Films with (010) faces that contain sulfur, mean nearest-neighbour distance and band gap

I calculated the mean nearest-neighbour distance and band gap of 14 films with (010) faces that contain sulfur with PBEsol, using VASP, and collected the results in the table below.

```
crystal          crystal structure                   film  mean nearest-neighbour distance (Å)  band gap (eV)
Na2SO4(010)                   Fddd                  4.9 Å                                 1.73           4.58
RhWS2O2(010)                  Cmmm                 16.0 Å                                 2.11           0.00
Al3GaS6(010)                    Cm                  7.2 Å                                 2.23           1.50
Zn5SeS4(010)                    Cm                  5.7 Å                                 2.28           2.21
ZrTiS4(010)                 P2_1/m                  7.3 Å                                 2.32           0.93
Co3Te4S2(010)                    –  9 Å, S at the surface                                 2.37           0.00
Pt2TeS(010)                 P2_1/m                  7.5 Å                                 2.37           0.00
ZrS2(010)                   P2_1/c                  6.3 Å                                 2.42           0.84
Mg2Zn2Te3S(010)                 Cm                 10.6 Å                                 2.49           2.03
MgCd3S4(010)                P2_1/m                  7.6 Å                                 2.51           0.52
Hg4TeSeS2(010)                  Cm                  8.6 Å                                 2.54           0.67
CdBiS2Br(010)                 C2/m                  8.0 Å                                 2.60           1.87
Pb2TeS(010)                   C2/m                  4.4 Å                                 2.78           1.48
Pb4Te2SeS(010)                C2/m                  6.6 Å                                 2.94           0.00
```

In this table I see no clear relation between the band gap and the mean nearest-neighbour distance. Of all the crystals here, Pb4Te2SeS(010) has the largest mean nearest-neighbour distance (2.94 Å) and Na2SO4(010) the smallest mean nearest-neighbour distance (1.73 Å). Al3GaS6(010) and Pb2TeS(010) have nearly the same band gap (1.50 eV and 1.48 eV), but clearly different mean nearest-neighbour distance: 2.23 Å against 2.78 Å.